The table below lists maximum gap near the Fermi level, distance to the site's neighbours and change in volume per atom for 10 point defects in crystals that contain aluminium, calculated with PBEsol in VASP 6.6.1.

| crystal | crystal structure | defect | max. gap near the Fermi level (eV) | mean distance to neighbours (Å) | change in volume (%) |
|---|---|---|---|---|---|
| Al4GaAs5 | Cm | 25% Cd | 0.886 | 2.6138 | 3.411 |
| GaAlP2 | P3m1 | 16.7% Se | 0.720 | 2.4813 | 3.587 |
| AlSb | zinc blende | As-doped, cell of 32 atoms | 1.092 | 2.5055 | −1.517 |
| Al2AsP | Cm | 8.33% Cd | 0.981 | 2.5608 | 1.404 |
| AlInP2 | P3m1 | 11.1% Pb | 0.552 | 2.6547 | 1.072 |
| GaAlAs2 | F-43m | 25% Sn | 0.351 | 2.6313 | 3.817 |
| Al4C3 | R-3m | N-doped, −1.5% biaxial strain in the (0001) plane, cell of 28 atoms | 1.195 | 1.9117 | −0.279 |
| AlGaInN3 | P3m1 | 25% Cd | 0.779 | 2.2035 | 3.159 |
| Li3Al2GaO6 | C2/m | Hg-doped, cell of 36 atoms | 2.872 | 2.2024 | 5.527 |
| AlCuO2 | P6_3/mmc | Cd-doped, cell of 32 atoms | 1.050 | 2.1120 | 2.402 |

The distance to the site's neighbours is largest for AlInP2 with 11.1% Pb, with 2.6547 Å, and smallest for N-doped Al4C3, with 1.9117 Å. Broadly, a larger distance to the site's neighbours comes with a smaller maximum gap near the Fermi level in this table, although the pattern is not strict. The tendency does not hold for Al4GaAs5 with 25% Cd and GaAlP2 with 16.7% Se. Although Al4GaAs5 with 25% Cd has the larger distance to the site's neighbours, 2.6138 Å compared with 2.4813 Å, its maximum gap near the Fermi level of 0.886 eV is larger than the 0.720 eV of GaAlP2 with 16.7% Se. A pair close in distance to the site's neighbours but not in maximum gap near the Fermi level is AlGaInN3 with 25% Cd and Hg-doped Li3Al2GaO6: distance to the site's neighbours 2.2035 Å and 2.2024 Å, maximum gap near the Fermi level 0.779 eV and 2.872 eV.